Surface energy and band gap for a set of films with (100) faces that contain tellurium

The table lists the surface energy and band gap of 9 films with (100) faces that contain tellurium, calculated with PBE in Quantum ESPRESSO.

```
crystal           crystal structure    film  surface energy (J/m²)  band gap (eV)
TaNbTeC(100)                   Imm2   6.4 Å                    0.8          0.000
ZnHg4Te5(100)                 I-4m2   4.6 Å                    0.1          1.292
Zn3Te2S(100)                  I-4m2   4.2 Å                    0.2          1.788
CrGeTe2(100)                   Pnnm   6.8 Å                    0.3          0.000
LaSbTe(100)                  P4/nmm  11.1 Å                    0.8          0.000
AgInTe2(100)                P-42_1m   3.7 Å                    0.2          0.540
Cd3Te2S(100)                  I-4m2   6.8 Å                    0.2          1.179
TeO3(100)                      Pnma  13.2 Å                    1.1          0.395
Cd3Hg2Te4Se(100)              I-4m2   7.0 Å                    0.2          0.969
```

Crystals with a higher surface energy mostly have a smaller band gap. Against this tendency, TeO3(100) has a higher surface energy than CrGeTe2(100) (1.1 J/m² against 0.3 J/m²) and yet a larger band gap (0.395 eV against 0.000 eV).